# Computed shear modulus, elastic constant C13 and Poisson's ratio in a set of crystals that contain scandium

This table holds calculated shear modulus, elastic constant C13 and Poisson's ratio for 10 crystals that contain scandium. The method was PBEsol, and the unnamed program.

```
crystal               shear modulus (GPa)  C13 (GPa)  Poisson's ratio
ScAgS2 (P-42_1m)                     37.4      63.54           0.2982
Sc2Ga4FeGe2 (I4/mmm)                 47.2      70.81           0.2947
Sc2GaCu (P4/mmm)                     46.0      76.61           0.2872
Sc2N (I4_1/amd)                      79.3      77.05           0.2277
ScCo (CsCl type)                     59.0      94.64           0.3063
Sc5GaN6 (P-3m1)                     138.3     100.48           0.2350
Y2ScAlO6 (R3)                        74.3     111.06           0.3080
YSc2InN4 (I4/mmm)                   122.0     120.83           0.2351
Lu2ScAlO6 (P-6m2)                    79.7     130.23           0.3057
ScGaO3 (P6_3cm)                      86.7     137.35           0.3025
```

As a tendency, the crystals whose shear modulus is higher also show a higher elastic constant C13. Against the tendency, Sc5GaN6 shows a higher shear modulus than Lu2ScAlO6 (138.3 GPa against 79.7 GPa) together with a lower elastic constant C13 (100.48 GPa against 130.23 GPa).

The calculations do not establish that every one of these crystals can be produced. Some of them exist only on paper.